**Maximum zone-centre phonon frequency without LO shift, volume per atom, band gap and minimum optical phonon frequency for a set of crystals that contain phosphorus**

Calculations with r2SCAN in VASP 6.6.1 provide the maximum zone-centre phonon frequency without LO shift, volume per atom, band gap and minimum optical phonon frequency of the 16 crystals that contain phosphorus shown in the table below.

```
crystal,structure,"max. phonon at Γ, no LO shift (cm⁻¹)",volume per atom (Å³),band gap (eV),min. optical phonon at Γ (cm⁻¹)
LuNiP,half-Heusler,246.2,16.539,0.63,204.7
WP,I4_1md,454.3,14.493,0.00,114.7
Ba2BiPO6,Fm-3m,740.0,13.561,3.12,108.8
Al4SbAs2P,P-42m,400.6,23.777,0.95,93.0
Ga3AsPN,Imm2,472.2,17.662,0.18,84.0
Mg4PCl5,P-62m,383.4,24.228,3.39,73.6
InBAsP,Pmn2_1,679.7,18.951,0.49,61.8
CaGa2P2,P6_3/mmc,333.8,20.947,0.46,60.8
Ca3Ag3SbP2,P-6,239.7,21.633,0.00,60.5
InBSbP,Pmm2,755.0,21.492,0.00,57.7
Ga2SbP,P3m1,346.8,24.393,0.00,50.7
GaP,P4_2/mnm,400.4,21.334,1.43,40.1
In2SbP,P3m1,295.7,30.231,0.00,39.5
In3AgP2Te2,P-4m2,306.0,29.593,0.30,25.9
SrPbPBr,Pmm2,283.4,41.936,0.35,-26.5
KSnPBr2,P-6m2,352.3,31.981,0.00,-214.1
```

A higher minimum optical phonon frequency is, for the most part, accompanied by a smaller volume per atom. Al4SbAs2P departs from this trend. Its minimum optical phonon frequency is higher than that of CaGa2P2 (93.0 cm⁻¹ against 60.8 cm⁻¹), yet its volume per atom is larger (23.777 Å³ against 20.947 Å³). The comparison of Mg4PCl5 with GaP likewise departs from the trend. Here Mg4PCl5 exhibits the higher minimum optical phonon frequency (73.6 cm⁻¹ versus 40.1 cm⁻¹), yet its volume per atom of 24.228 Å³ is larger than the 21.334 Å³ found for GaP. At the extremes of the table are SrPbPBr, whose volume per atom of 41.936 Å³ is the largest volume per atom listed, and Ba2BiPO6, whose volume per atom of 13.561 Å³ is the smallest volume per atom. The table follows the common practice of reporting imaginary phonon frequencies as negative values. A structure with one or more of these is not stable in the form considered.